## Calculated volume per atom, density and formation energy for crystals that contain sulfur

For 8 crystals that contain sulfur, the volume per atom, density and formation energy were calculated with RPBE using GPAW, and the results are collected in the table.

| crystal | volume per atom (Å³) | density (g/cm³) | formation energy (eV/atom) |
|---|---|---|---|
| ZnBeS2 (P-4m2) | 17.768 | 3.24 | -0.85 |
| ZnS (wurtzite) | 20.921 | 3.87 | -0.78 |
| CdZnS2 (P-4m2) | 23.767 | 4.23 | -0.70 |
| Ge4TeS3 (Pm-3m) | 22.733 | 4.70 | -0.03 |
| Zn3TeSeS (P3m1) | 25.162 | 4.78 | -0.61 |
| Ge4Te3S (Pm-3m) | 26.230 | 5.58 | -0.01 |
| Zr3Te2S (R32) | 22.557 | 6.88 | -0.99 |
| Hg3TeSeS (P3m1) | 32.800 | 7.09 | -0.07 |

Crystals with a higher density mostly had a larger volume per atom as well. Zr3Te2S did not follow this tendency. Its density was higher than that of CdZnS2 (6.88 g/cm³ against 4.23 g/cm³), yet its volume per atom was smaller, at 22.557 Å³ against 23.767 Å³. Density is the mean atomic mass divided by the volume per atom. In the units used here, u and Å³, this ratio times 1.6605 gave the density in g/cm³. Among the crystals in the table, 4 contain zinc. Their mean density came to 4.03 g/cm³, while the remaining crystals averaged 6.06 g/cm³.